**Change in volume per atom and distance to the site's neighbours for a set of point defects in crystals that contain selenium**

For each of 8 point defects in crystals that contain selenium, the table lists the change in volume per atom and distance to the site's neighbours. These are computed values, obtained with PBE+D3(BJ) as implemented in GPAW 26.7.0.

\begin{tabular}{lrrrr}
\hline
crystal & crystal structure & defect & change in volume (\%) & mean distance to neighbours (Å) \\
\hline
GaSe & P6\_3/mmc & Cl-doped, +2.4\% biaxial strain in the (0001) plane, cell of 32 atoms & -0.4 & 2.61 \\
TaMoSeS3 & P3m1 & As-doped, cell of 24 atoms & -0.8 & 2.56 \\
TiMoSe4 & P-6m2 & 6.25\% As & -0.7 & 2.54 \\
TaWSe3S & P3m1 & Sb-doped, cell of 24 atoms & 2.5 & 2.74 \\
GaInSe2 & P-3m1 & 25\% Fe, −1.2\% biaxial strain in the (0001) plane & -5.5 & 2.30 \\
Ta2W2Te3Se5 & P3m1 & As-doped, cell of 36 atoms & -0.2 & 2.59 \\
WSe2 & P6\_3/mmc & Nb-doped, cell of 24 atoms & 0.2 & 2.56 \\
TiSnSe4 & P-3m1 & 25\% Bi & 3.6 & 3.28 \\
\hline
\end{tabular}

If one sorts the crystals by change in volume per atom, the distance to the site's neighbours mostly increases along with it: a larger change in volume per atom tends to come with a larger distance to the site's neighbours. Compare Nb-doped WSe2 with Cl-doped GaSe. The change in volume per atom of Nb-doped WSe2 is larger (0.2 % against -0.4 %), while its distance to the site's neighbours is smaller (2.56 Å against 2.61 Å), contrary to the tendency. No crystal in the table exceeds the distance to the site's neighbours of TiSnSe4 with 25% Bi, which is 3.28 Å, and none falls below that of GaInSe2 with 25% Fe, which is 2.30 Å.